Below are 10 crystals of space group C2 with their transverse speed of sound and mean nearest-neighbour distance. All values were calculated with MACE-MPA-0+D3(BJ) using MACE.

```
crystal       transverse speed of sound (km/s)  mean nearest-neighbour distance (Å)
Hg3TeS2                                   1.21                               2.4912
In2CdSe2S2                                1.79                               2.5356
Zn2Sn2As3P                                2.28                               2.4448
Zr3Hf3Si2O16                              2.30                               1.8910
Zn2Sn2AsP3                                2.58                               2.4202
Zr3Hf3Ge2O16                              2.81                               1.9496
Al3As2PO12                                3.05                               1.6663
ZnCdP2O7                                  3.12                               1.6494
LuInSi2O7                                 3.43                               1.7331
GeC2O6                                    4.37                               1.4271
```

The mean nearest-neighbour distance and the transverse speed of sound broadly run in opposite directions: crystals with a larger mean nearest-neighbour distance generally have a lower transverse speed of sound. For In2CdSe2S2 and Hg3TeS2 the order is different: In2CdSe2S2 has the larger mean nearest-neighbour distance (2.5356 Å versus 2.4912 Å), while its transverse speed of sound (1.79 km/s) is higher than that of Hg3TeS2 (1.21 km/s).

Of the entries, 6 contain oxygen. Their mean transverse speed of sound is 3.18 km/s, compared with 1.96 km/s for the others. The transverse speed of sound of GeC2O6 is the highest in the table, at 4.37 km/s, and that of Hg3TeS2 the lowest, at 1.21 km/s.